**Calculated maximum zone-centre phonon frequency without LO shift, minimum direct gap, mean nearest-neighbour distance and minimum optical phonon frequency of crystals of space group R3m**

Calculations with r2SCAN, performed in GPAW 26.7.0, provide the maximum zone-centre phonon frequency without LO shift, minimum direct gap, mean nearest-neighbour distance and minimum optical phonon frequency of the 6 crystals of space group R3m gathered in the following table.

\begin{tabular}{lrrrr}
\hline
crystal & max. phonon at Γ, no LO shift (cm⁻¹) & minimum direct gap (eV) & mean nearest-neighbour distance (Å) & min. optical phonon at Γ (cm⁻¹) \\
\hline
GeTe & 157.6 & 0.814 & 2.811 & 105.5 \\
Li3NbTe3Se & 384.1 & 2.174 & 2.552 & 35.4 \\
ZnCdTeSe & 204.5 & 1.198 & 2.547 & 39.6 \\
ZnHgSe2 & 209.7 & 0.281 & 2.507 & 30.0 \\
ZnBiAsSe & 230.6 & 0.533 & 2.546 & 29.7 \\
NaBiPI & 265.0 & 1.554 & 2.936 & 51.9 \\
\hline
\end{tabular}

Of all entries, NaBiPI shows the largest mean nearest-neighbour distance and ZnHgSe2 the smallest. In most cases, a crystal with a larger mean nearest-neighbour distance than another also has a higher minimum optical phonon frequency. Not every pair follows this pattern. Although Li3NbTe3Se has a larger mean nearest-neighbour distance than ZnCdTeSe, 2.552 Å versus 2.547 Å, its minimum optical phonon frequency of 35.4 cm⁻¹ is lower than that of ZnCdTeSe, which is 39.6 cm⁻¹.